### Crystals of space group Pnma: calculated band gap and volume per atom

The table lists the band gap and volume per atom of 12 crystals of space group Pnma. We calculate all values with r2SCAN in the unnamed plane-wave code.

| crystal | band gap (eV) | volume per atom (Å³) |
|---|---|---|
| GaHO2 | 4.3 | 8.20 |
| Ca2Si | 0.5 | 27.54 |
| LaTa3O9 | 3.3 | 12.20 |
| HfPtSi | 0.0 | 16.00 |
| ScTa3O9 | 3.2 | 11.15 |
| InS | 0.0 | 23.41 |
| TiB | 0.0 | 10.59 |
| ScAlO3 | 4.0 | 10.53 |
| CuPS | 0.0 | 17.30 |
| MgSiO3 | 6.9 | 8.12 |
| YTa3O9 | 3.3 | 11.64 |
| ZrRuP | 0.0 | 15.26 |

The largest volume per atom belongs to Ca2Si (27.54 Å³) and the smallest volume per atom to MgSiO3 (8.12 Å³). A larger band gap mostly goes with a smaller volume per atom in this set. One exception is Ca2Si: its band gap is larger than that of HfPtSi (0.5 eV against 0.0 eV), yet its volume per atom is larger (27.54 Å³ against 16.00 Å³). Along the series ScTa3O9 11.15 Å³, YTa3O9 11.64 Å³, LaTa3O9 12.20 Å³, only one element changes, moving down a group, and the volume per atom rises at each step.